Listed here are 11 crystals that contain gallium together with their degree of spin polarisation near the Fermi level, density of states near the Fermi level and net spin moment per atom. The values were computed with PBEsol in GPAW. The structures used were those relaxed previously with PBE, a separate method. Mean atomic masses follow from the formulas alone and are not part of the computed results.

```json
[
  {"crystal": "Ga3Ru5", "structure": "Cmmm", "degree of spin polarisation (%)": 13, "DOS within 0.2 eV of the Fermi level (states/eV per atom)": 0.740, "net moment per atom (μB)": 0.25, "mean atomic mass (u)": 89},
  {"crystal": "Mn3GaN", "structure": "Pm-3m", "degree of spin polarisation (%)": 30, "DOS within 0.2 eV of the Fermi level (states/eV per atom)": 0.689, "net moment per atom (μB)": 0.58, "mean atomic mass (u)": 50},
  {"crystal": "Mn2Al2GaSi", "structure": "P4mm", "degree of spin polarisation (%)": 1, "DOS within 0.2 eV of the Fermi level (states/eV per atom)": 0.304, "net moment per atom (μB)": 0.62, "mean atomic mass (u)": 44},
  {"crystal": "Mn2Al2GaGe", "structure": "P4mm", "degree of spin polarisation (%)": 3, "DOS within 0.2 eV of the Fermi level (states/eV per atom)": 0.301, "net moment per atom (μB)": 0.64, "mean atomic mass (u)": 51},
  {"crystal": "Mn3GaC", "structure": "Pm-3m", "degree of spin polarisation (%)": 39, "DOS within 0.2 eV of the Fermi level (states/eV per atom)": 0.744, "net moment per atom (μB)": 0.80, "mean atomic mass (u)": 49},
  {"crystal": "GaFeNiPt", "structure": "F-43m", "degree of spin polarisation (%)": 54, "DOS within 0.2 eV of the Fermi level (states/eV per atom)": 0.986, "net moment per atom (μB)": 0.84, "mean atomic mass (u)": 95},
  {"crystal": "MnGaPtRu", "structure": "F-43m", "degree of spin polarisation (%)": 91, "DOS within 0.2 eV of the Fermi level (states/eV per atom)": 0.613, "net moment per atom (μB)": 1.01, "mean atomic mass (u)": 105},
  {"crystal": "MnGaNi2", "structure": "Heusler", "degree of spin polarisation (%)": 32, "DOS within 0.2 eV of the Fermi level (states/eV per atom)": 0.692, "net moment per atom (μB)": 1.02, "mean atomic mass (u)": 61},
  {"crystal": "Mn2GaAg4Sn", "structure": "R-3m", "degree of spin polarisation (%)": 17, "DOS within 0.2 eV of the Fermi level (states/eV per atom)": 0.339, "net moment per atom (μB)": 1.03, "mean atomic mass (u)": 91},
  {"crystal": "MnGaNiPt", "structure": "F-43m", "degree of spin polarisation (%)": 29, "DOS within 0.2 eV of the Fermi level (states/eV per atom)": 0.624, "net moment per atom (μB)": 1.04, "mean atomic mass (u)": 95},
  {"crystal": "MnGaPt", "structure": "P6_3/mmc", "degree of spin polarisation (%)": 32, "DOS within 0.2 eV of the Fermi level (states/eV per atom)": 0.632, "net moment per atom (μB)": 1.21, "mean atomic mass (u)": 107}
]
```

Of all entries, MnGaPt has the largest net spin moment per atom (1.21 μB) and Ga3Ru5 the smallest (0.25 μB). A higher mean atomic mass mostly goes together with a larger net spin moment per atom in this table.

Against the tendency, Ga3Ru5 shows a higher mean atomic mass than Mn3GaC (89 u against 49 u) together with a smaller net spin moment per atom (0.25 μB against 0.80 μB). Averaged over the 4 crystals that contain platinum, the net spin moment per atom is 1.02 μB, against 0.71 μB for the remaining crystals. The calculations do not establish that every one of these crystals can be produced. Some of them exist only on paper.